The table below covers 9 point defects in crystals that contain nitrogen. For each one it gives the maximum atomic spin moment and maximum gap near the Fermi level as I computed them with rSCAN in VASP 6.6.1. For the structures I used PBE relaxations done in advance, with a different method from the one used here.

```
crystal,crystal structure,defect,max. spin moment of an atom (μB),max. gap near the Fermi level (eV)
Ga2InN3,P-3m1,"Cd-doped, cell of 24 atoms",0.1,0.47
Si5GeN8,R-3m,12.5% C,0.3,1.14
YN,zinc blende,"N interstitial, cell of 33 atoms",0.3,1.43
Ge3N4,I-43d,"F interstitial, cell of 29 atoms",0.1,1.66
Si3Ge3N8,P-6,"Si vacancy, cell of 27 atoms",0.7,2.01
MgGeN2,R-3m,"Mg vacancy, cell of 27 atoms",0.2,2.76
Si3N4,P31c,"Si vacancy (site 2 of 2), cell of 27 atoms",0.3,3.02
MgSiN2,Pna2_1,25% B,0.2,4.17
NaCNO,R3m,"Na vacancy, cell of 31 atoms",0.1,4.88
```

The Na vacancy in NaCNO has the largest maximum gap near the Fermi level in the table at 4.88 eV, and Cd-doped Ga2InN3 has the smallest maximum gap near the Fermi level at 0.47 eV. The maximum gap near the Fermi level tells you little about the maximum atomic spin moment in this table. I don't see a consistent pattern.